# Results for films that contain oxygen, ionisation energy, band gap and mean nearest-neighbour distance

Here are calculated values for 11 films that contain oxygen, covering ionisation energy, band gap and mean nearest-neighbour distance, obtained with r2SCAN+rVV10 using the unnamed code.

```json
[
  {"crystal": "Ba3Lu2O6(101)", "crystal structure": "I4/mmm", "film": "8.4 Å", "ionisation energy (eV)": 4.3, "band gap (eV)": 3.000, "mean nearest-neighbour distance (Å)": 2.2436},
  {"crystal": "NaBiO3(11-20)", "crystal structure": "R-3", "film": "8.4 Å", "ionisation energy (eV)": 7.2, "band gap (eV)": 1.339, "mean nearest-neighbour distance (Å)": 2.1065},
  {"crystal": "InGaZnO4(11-20)", "crystal structure": "R3m", "film": "8.4 Å", "ionisation energy (eV)": 6.2, "band gap (eV)": 1.877, "mean nearest-neighbour distance (Å)": 1.9370},
  {"crystal": "ZrTi3O8(010)", "crystal structure": "Cmmm", "film": "10.0 Å", "ionisation energy (eV)": 7.4, "band gap (eV)": 1.895, "mean nearest-neighbour distance (Å)": 1.9089},
  {"crystal": "AlInO3(10-10)", "crystal structure": "P6_3/mmc", "film": "11.3 Å", "ionisation energy (eV)": 5.8, "band gap (eV)": 1.891, "mean nearest-neighbour distance (Å)": 1.9051},
  {"crystal": "InCuO2(11-20)", "crystal structure": "P6_3/mmc", "film": "8.4 Å", "ionisation energy (eV)": 4.5, "band gap (eV)": 0.460, "mean nearest-neighbour distance (Å)": 1.8924},
  {"crystal": "MgNiO3(0001)", "crystal structure": "R-3", "film": "9.0 Å", "ionisation energy (eV)": 8.1, "band gap (eV)": 1.749, "mean nearest-neighbour distance (Å)": 1.8750},
  {"crystal": "AlWO4(110)", "crystal structure": "C2/m", "film": "14.5 Å", "ionisation energy (eV)": 5.6, "band gap (eV)": 1.083, "mean nearest-neighbour distance (Å)": 1.8667},
  {"crystal": "TiO2(110)", "crystal structure": "rutile", "film": "6.5 Å", "ionisation energy (eV)": 7.8, "band gap (eV)": 2.820, "mean nearest-neighbour distance (Å)": 1.8458},
  {"crystal": "MgVO3(010)", "crystal structure": "Cmcm", "film": "20.3 Å", "ionisation energy (eV)": 5.2, "band gap (eV)": 1.460, "mean nearest-neighbour distance (Å)": 1.8172},
  {"crystal": "MgSiO3(110)", "crystal structure": "Cmcm", "film": "5.2 Å", "ionisation energy (eV)": 7.1, "band gap (eV)": 4.311, "mean nearest-neighbour distance (Å)": 1.7501}
]
```

In this table the ionisation energy and the mean nearest-neighbour distance show no clear relation to each other. Looking at the mean nearest-neighbour distance, the extremes are Ba3Lu2O6(101) at 2.2436 Å and MgSiO3(110) at 1.7501 Å.